For 10 crystals of space group P6_3/mmc, the table gives the static permittivity and minimum direct gap. These values come from calculations with LDA, carried out in VASP.

| crystal | static relative permittivity | minimum direct gap (eV) |
|---|---|---|
| GaAgO2 | 11.0 | 2.05 |
| NaTaO2 | 10.1 | 1.50 |
| MgO | 6.7 | 3.48 |
| Li3N | 12.3 | 2.10 |
| BaS | 8.5 | 2.35 |
| LiO | 8.4 | 2.21 |
| SrO | 9.5 | 2.60 |
| Zr2SN2 | 21.7 | 1.56 |
| GaCuO2 | 10.1 | 1.88 |
| LiTaO2 | 13.7 | 1.91 |

On the whole, crystals with a higher static permittivity have a smaller minimum direct gap, though there are exceptions. The tendency does not always hold. For LiTaO2 the static permittivity is 13.7, for NaTaO2 it is 10.1. The minimum direct gap of LiTaO2 is 1.91 eV, which is larger than the 1.50 eV of NaTaO2. Li3N and GaCuO2 also fail to follow the pattern. The values 12.3 and 10.1 give Li3N the higher static permittivity, but Li3N reaches a minimum direct gap of 2.10 eV, which is larger than the 1.88 eV of GaCuO2.